# Computed band gap and effective hole mass of crystals that contain sulfur

For 9 crystals that contain sulfur, the band gap and effective hole mass listed in the table are results of calculations carried out with VASP at the optB86b-vdW level. Before these calculations, all structures were relaxed using PBEsol. Mean atomic masses are included for reference and follow from the formulas rather than from any calculation.

```
crystal            mean atomic mass (u)  band gap (eV)  hole mass (mₑ)
FeTeS (Pmn2_1)                     71.8            0.4             0.6
In4Se3S (Pm)                       91.0            0.4             0.3
In2SeS (Pmn2_1)                    85.2            0.6             0.3
In4SeS3 (Pm)                       79.3            0.7             0.3
Zn2TeS (P-4m2)                     72.6            0.9             0.2
Mg2SnS3 (Immm)                     43.9            1.0             0.2
ZnHgSiSe2S2 (P-4)                  73.7            1.1             0.6
AlInS3 (R-3c)                      47.6            1.3             0.3
AlGaS3 (R-3)                       38.6            1.7             0.6
```

In most of these crystals a higher mean atomic mass is matched by a smaller band gap, although this holds as a tendency rather than a rule. One pair that goes against it is In4SeS3 and FeTeS. Although In4SeS3 has the higher mean atomic mass, 79.3 u compared with 71.8 u, its band gap of 0.7 eV is larger than the 0.4 eV of FeTeS.